For 9 crystals that contain sodium we ran PBE calculations in VASP. The table shows the resulting maximum atomic spin moment, band gap and density.

\begin{tabular}{lrrr}
\hline
crystal & max. spin moment of an atom (μB) & band gap (eV) & density (g/cm³) \\
\hline
NaTiS2 (R-3m) & 0.61 & 0.0 & 3.04 \\
Na2CeTe2F (Cmmm) & 1.00 & 0.0 & 3.99 \\
NaLi2CuMoSe4 (P-42m) & 1.38 & 0.0 & 3.68 \\
NaVSe2 (R-3m) & 1.96 & 0.0 & 4.54 \\
NaCrTe2 (R-3m) & 3.09 & 0.1 & 5.15 \\
Na2MnZnP2 (P-4m2) & 3.59 & 0.8 & 3.38 \\
NaMn2InSe4 (I-42m) & 4.15 & 1.4 & 4.21 \\
Na2V3MnO8 (R3) & 4.24 & 0.3 & 3.94 \\
Na2MnCl4 (Pbam) & 4.46 & 2.1 & 2.48 \\
\hline
\end{tabular}

We do not see any clear link between density and band gap for these crystals. The highest density in the table belongs to NaCrTe2 (5.15 g/cm³). The lowest density belongs to Na2MnCl4 (2.48 g/cm³).

Band gaps calculated with PBE are usually smaller than measured ones.